### Numerical experiment: maximum zone-centre phonon frequency without LO shift and elastic constant C13 of crystals of space group R3m

The table lists the maximum zone-centre phonon frequency without LO shift and elastic constant C13 of 17 crystals of space group R3m, all calculated with PET-OMat-S in UPET 0.3.1.

\begin{tabular}{lrr}
\hline
crystal & max. phonon at Γ, no LO shift (cm⁻¹) & C13 (GPa) \\
\hline
GdYPt2Sn2 & 149.58 & 77.87 \\
CdRuP2 & 394.78 & 59.33 \\
CuRuTeSe & 172.56 & 79.25 \\
SiGe2Pb & 347.36 & 29.02 \\
MnCo2Pd2 & 266.32 & 94.09 \\
TiCoNi3Si10 & 389.89 & 92.06 \\
SiGePbC & 700.60 & 28.43 \\
Zr3CN & 538.92 & 80.91 \\
CoNiPtSi3 & 380.38 & 137.50 \\
Ga6InSb4As3 & 241.80 & 24.10 \\
Si7Ge2Pb & 456.77 & 36.41 \\
NaYBr2Cl2 & 234.87 & 16.63 \\
NiCuRu2 & 260.20 & 119.29 \\
Mg5Se4S & 363.38 & 31.01 \\
Al2GaBSbAs5 & 589.00 & 32.97 \\
CdHgS2 & 275.25 & 33.83 \\
Al3Ga4Sb7 & 316.07 & 22.70 \\
\hline
\end{tabular}

Of the crystals in the table, SiGePbC has the highest maximum zone-centre phonon frequency without LO shift, at 700.60 cm⁻¹, and GdYPt2Sn2 the lowest, at 149.58 cm⁻¹. The elastic constant C13 and the maximum zone-centre phonon frequency without LO shift show no evident connection here. The 3 crystals that contain germanium have a mean maximum zone-centre phonon frequency without LO shift of 501.58 cm⁻¹, the remainder one of 326.64 cm⁻¹.